Computed values of elastic constant C13, Debye temperature and bulk modulus for crystals of space group R-3m

Listed here are 14 crystals of space group R-3m together with their elastic constant C13, Debye temperature and bulk modulus, each value having been calculated at the PBEsol level in VASP 6.6.1.

<table>
<tr><th>crystal</th><th>C13 (GPa)</th><th>elastic Debye temperature (K)</th><th>bulk modulus (GPa)</th></tr>
<tr><td>RbClF2</td><td>14.9</td><td>214</td><td>21.6</td></tr>
<tr><td>Cs2Cd2I3Br3</td><td>18.9</td><td>153</td><td>25.7</td></tr>
<tr><td>K3Cu3P2</td><td>22.2</td><td>239</td><td>30.7</td></tr>
<tr><td>TlSbTe2</td><td>27.4</td><td>178</td><td>36.6</td></tr>
<tr><td>BaGeF6</td><td>31.0</td><td>321</td><td>58.4</td></tr>
<tr><td>CdPbS2</td><td>55.6</td><td>234</td><td>71.6</td></tr>
<tr><td>InAuS2</td><td>57.2</td><td>176</td><td>66.4</td></tr>
<tr><td>Cd2SeS</td><td>58.1</td><td>272</td><td>77.8</td></tr>
<tr><td>NaRhO2</td><td>74.9</td><td>510</td><td>129.8</td></tr>
<tr><td>HfNbSi2</td><td>125.7</td><td>350</td><td>143.9</td></tr>
<tr><td>InOF</td><td>137.3</td><td>374</td><td>160.8</td></tr>
<tr><td>ZrTaC2</td><td>173.0</td><td>641</td><td>289.1</td></tr>
<tr><td>CrB3</td><td>194.7</td><td>1043</td><td>266.2</td></tr>
<tr><td>Nb2W3</td><td>205.6</td><td>347</td><td>263.9</td></tr>
</table>

The bulk modulus is highest for ZrTaC2, with 289.1 GPa, and lowest for RbClF2, with 21.6 GPa. A higher bulk modulus is usually accompanied by a higher elastic constant C13 in this table. Not every crystal fits. ZrTaC2 has a higher bulk modulus than Nb2W3 (289.1 GPa against 263.9 GPa), but a lower elastic constant C13 (173.0 GPa against 205.6 GPa).